## Table of band gaps for crystals of space group P3m1

The table holds calculated band gaps. It covers 15 crystals of space group P3m1. The method is HSE06, and the program is PySCF 2.15.1. The crystal structures were relaxed with PBE+D3(BJ) before these calculations. The mean atomic mass is not a result of the calculations. It follows from the formula.

\begin{tabular}{lrr}
\hline
crystal & mean atomic mass (u) & band gap (eV) \\
\hline
WMoTe2SeS & 108 & 0.9 \\
Bi2Te2ICl & 139 & 1.4 \\
PtSnSe2S2 & 89 & 0.5 \\
WMoTeSeS2 & 92 & 0.9 \\
Ga3InTe4 & 104 & 0.7 \\
Zn2PBr & 60 & 0.5 \\
ZrSeS & 67 & 1.1 \\
W2TeSe3 & 122 & 1.2 \\
As2Te2ICl & 95 & 1.1 \\
HfAsI & 127 & 2.0 \\
Al4TeSeS2 & 47 & 1.0 \\
Al2SeS & 41 & 2.0 \\
Ga3InS4 & 57 & 2.0 \\
Mo2TeSeS2 & 77 & 0.6 \\
Ga3InSe4 & 80 & 1.2 \\
\hline
\end{tabular}

The mean atomic mass does not follow the band gap in any clear way here. The mean band gap is 1.5 eV for the 3 crystals that contain iodine. For the remaining crystals it is 1.1 eV.